# Calculated shear modulus, formation energy and Debye temperature for crystals of three elements

Logged here are 10 crystals of three elements with their shear modulus, formation energy and Debye temperature, computed at the PBE level using ABINIT.

```
crystal                    shear modulus (GPa)  formation energy (eV/atom)  elastic Debye temperature (K)
AlInAu (half-Heusler)                       23                     -0.2478                         196.98
TaFeSb (half-Heusler)                       88                     -0.2690                         357.17
NbFeSb (half-Heusler)                       80                     -0.3277                         390.52
BaSrSi4 (C222_1)                            33                     -0.3722                         334.42
NaLi5Sb2 (P3m1)                             20                     -0.5893                         308.72
Al4AsP3 (P-4m2)                             45                     -0.5938                         491.26
Ca3SbAs (Pmm2)                              11                     -0.9244                         192.94
ZrTi2B6 (R-3m)                             242                     -1.0115                        1076.95
CsBaI3 (cubic perovskite)                    4                     -1.7999                          95.05
Li2ClF (P4/mmm)                             26                     -2.2329                         488.90
```

The Debye temperature is highest for ZrTi2B6 (1076.95 K) and lowest for CsBaI3 (95.05 K). By and large, the Debye temperature rises with the shear modulus. Crystals whose shear modulus is higher tend to have a Debye temperature that is higher. TaFeSb goes against this: its shear modulus is higher than that of Al4AsP3 (88 GPa against 45 GPa), yet its Debye temperature is lower (357.17 K against 491.26 K).